Point defects in crystals that contain molybdenum with their computed maximum shift of a host atom, maximum gap near the Fermi level and defect formation energy

Here you will find 7 point defects in crystals that contain molybdenum with their maximum shift of a host atom, maximum gap near the Fermi level and defect formation energy, each value calculated using rev-vdW-DF2 as implemented in VASP.

```
crystal  crystal structure                                                                        defect  max. shift of a host atom (Å)  max. gap near the Fermi level (eV)  defect formation energy (eV)
WMoTe4               P-6m2                                    Te vacancy (next to 3 W), cell of 23 atoms                           0.24                                 0.2                          2.82
WMoSeS3                R3m                                                  Se vacancy, cell of 23 atoms                           0.09                                 0.5                          2.62
MoSe2             P6_3/mmc                                                  Mo vacancy, cell of 23 atoms                           0.06                                 0.2                          5.07
WMo3Se8              P-6m2                                    Se vacancy (site 3 of 4), cell of 35 atoms                           0.06                                 0.3                          2.97
Mo2Se3S               P3m1                              S-on-Se antisite (site 1 of 3), cell of 24 atoms                           0.02                                 0.8                         −0.56
WMoS4                P-6m2  W-on-Mo antisite, +1.6% biaxial strain in the (0001) plane, cell of 24 atoms                           0.01                                 0.7                          0.19
WMo3S8                Pmm2                              W-on-Mo antisite (site 1 of 3), cell of 24 atoms                           0.01                                 0.9                          0.19
```

Looking down the table, you will see that a smaller maximum shift of a host atom mostly comes with a larger maximum gap near the Fermi level, although not in every case. The Se vacancy in WMoSeS3 runs against this trend. Its maximum gap near the Fermi level is larger than that of the Mo vacancy in MoSe2 (0.5 eV against 0.2 eV), yet its maximum shift of a host atom is larger (0.09 Å against 0.06 Å). Among these crystals, 4 contain sulfur. Their mean maximum shift of a host atom is 0.03 Å, while the rest have a mean maximum shift of a host atom of 0.12 Å. The defects are neutral, and their energies are for atoms exchanged with the pure elements.